Calculated maximum zone-centre phonon frequency without LO shift, transverse speed of sound, estimated Vickers hardness and volume per atom of crystals that contain germanium

Below are the maximum zone-centre phonon frequency without LO shift, transverse speed of sound, estimated Vickers hardness and volume per atom of 16 crystals that contain germanium. These were computed, not measured. We used PBEsol as run in Quantum ESPRESSO 7.5.

```json
[
  {"crystal": "GeSn (zinc blende)", "max. phonon at Γ, no LO shift (cm⁻¹)": 227.4, "transverse speed of sound (km/s)": 2.366, "estimated Vickers hardness (GPa)": 4.61, "volume per atom (Å³)": 28.50},
  {"crystal": "SiGeSn2 (P-4m2)", "max. phonon at Γ, no LO shift (cm⁻¹)": 327.8, "transverse speed of sound (km/s)": 2.552, "estimated Vickers hardness (GPa)": 4.96, "volume per atom (Å³)": 27.81},
  {"crystal": "AlGeP (P3m1)", "max. phonon at Γ, no LO shift (cm⁻¹)": 432.6, "transverse speed of sound (km/s)": 3.720, "estimated Vickers hardness (GPa)": 7.09, "volume per atom (Å³)": 21.28},
  {"crystal": "Ge3C (P3m1)", "max. phonon at Γ, no LO shift (cm⁻¹)": 603.7, "transverse speed of sound (km/s)": 2.904, "estimated Vickers hardness (GPa)": 7.17, "volume per atom (Å³)": 16.98},
  {"crystal": "SiGe (P-3m1)", "max. phonon at Γ, no LO shift (cm⁻¹)": 479.9, "transverse speed of sound (km/s)": 3.673, "estimated Vickers hardness (GPa)": 8.01, "volume per atom (Å³)": 21.26},
  {"crystal": "SiGe3 (P-4m2)", "max. phonon at Γ, no LO shift (cm⁻¹)": 393.2, "transverse speed of sound (km/s)": 3.388, "estimated Vickers hardness (GPa)": 8.05, "volume per atom (Å³)": 21.99},
  {"crystal": "SiGe (Pmma)", "max. phonon at Γ, no LO shift (cm⁻¹)": 480.9, "transverse speed of sound (km/s)": 3.777, "estimated Vickers hardness (GPa)": 8.47, "volume per atom (Å³)": 21.30},
  {"crystal": "SiGe (P-6m2)", "max. phonon at Γ, no LO shift (cm⁻¹)": 463.6, "transverse speed of sound (km/s)": 3.778, "estimated Vickers hardness (GPa)": 8.50, "volume per atom (Å³)": 21.21},
  {"crystal": "SiGe (P3m1)", "max. phonon at Γ, no LO shift (cm⁻¹)": 479.9, "transverse speed of sound (km/s)": 3.799, "estimated Vickers hardness (GPa)": 8.57, "volume per atom (Å³)": 21.31},
  {"crystal": "SiGe (zinc blende)", "max. phonon at Γ, no LO shift (cm⁻¹)": 406.5, "transverse speed of sound (km/s)": 3.815, "estimated Vickers hardness (GPa)": 8.66, "volume per atom (Å³)": 21.22},
  {"crystal": "Si3Ge (P3m1)", "max. phonon at Γ, no LO shift (cm⁻¹)": 491.3, "transverse speed of sound (km/s)": 4.305, "estimated Vickers hardness (GPa)": 8.85, "volume per atom (Å³)": 20.60},
  {"crystal": "Si7Ge (P-43m)", "max. phonon at Γ, no LO shift (cm⁻¹)": 498.4, "transverse speed of sound (km/s)": 4.683, "estimated Vickers hardness (GPa)": 9.11, "volume per atom (Å³)": 20.32},
  {"crystal": "Si7Ge (P-4m2)", "max. phonon at Γ, no LO shift (cm⁻¹)": 499.9, "transverse speed of sound (km/s)": 4.692, "estimated Vickers hardness (GPa)": 9.14, "volume per atom (Å³)": 20.32},
  {"crystal": "Ge3C (P-4m2)", "max. phonon at Γ, no LO shift (cm⁻¹)": 551.2, "transverse speed of sound (km/s)": 3.370, "estimated Vickers hardness (GPa)": 9.72, "volume per atom (Å³)": 16.83},
  {"crystal": "GeC (zinc blende)", "max. phonon at Γ, no LO shift (cm⁻¹)": 662.4, "transverse speed of sound (km/s)": 5.066, "estimated Vickers hardness (GPa)": 22.91, "volume per atom (Å³)": 11.88},
  {"crystal": "Ge2SiN4 (spinel)", "max. phonon at Γ, no LO shift (cm⁻¹)": 856.7, "transverse speed of sound (km/s)": 5.828, "estimated Vickers hardness (GPa)": 29.70, "volume per atom (Å³)": 9.40}
]
```

Ge2SiN4 had the highest estimated Vickers hardness in the table, 29.70 GPa. GeSn had the lowest, 4.61 GPa. We saw a tendency in the table. Where the estimated Vickers hardness was higher, the transverse speed of sound was mostly higher too. Compare Ge3C (P-4m2) with SiGe (P-6m2). The estimated Vickers hardness of Ge3C (P-4m2) was 9.72 GPa, that of SiGe (P-6m2) was 8.50 GPa. The transverse speed of sound came to 3.370 km/s and 3.778 km/s. So the transverse speed of sound of Ge3C (P-4m2) was lower, against the tendency.